**Crystals of space group P3m1: elastic constant C11, mean nearest-neighbour distance and elastic constant C12**

For 15 crystals of space group P3m1, UPET 0.3.1 calculations at the PET-OMat-S level give the elastic constant C11, mean nearest-neighbour distance and elastic constant C12 shown below.

```
crystal	C11 (GPa)	mean nearest-neighbour distance (Å)	C12 (GPa)
MnNiPI	67	2.4502	40.59
Mg2Hg4SeS5	71	2.5445	40.85
MgCd3SeS3	75	2.5482	42.38
Zn3Cd5SeS7	80	2.4760	42.03
CdCu3S4	91	2.2979	62.69
InNiAuSn	112	2.6475	75.03
Si3Sn	123	2.4360	44.43
NiCuSnBi	126	2.5919	65.46
CaZn3Cd2O6	132	2.0529	75.08
HgSiPN	134	2.0004	52.58
Al3Ga4BAs4N4	154	1.9722	61.23
Al6CoNiCu2	217	2.4311	79.82
VMoP2	282	2.4112	87.70
RuWN2	291	2.0042	146.82
ZrVN2	359	2.1680	145.38
```

Of all entries, RuWN2 has the highest elastic constant C12 (146.82 GPa) and MnNiPI the lowest (40.59 GPa). Crystals with a higher elastic constant C12 mostly have a higher elastic constant C11 as well. Against this tendency, the elastic constant C12 of InNiAuSn exceeds that of HgSiPN (75.03 GPa against 52.58 GPa), while its elastic constant C11 is lower: 112 GPa against 134 GPa. For the 4 crystals that contain nitrogen, the mean elastic constant C12 comes to 101.50 GPa. The remaining crystals give 59.64 GPa.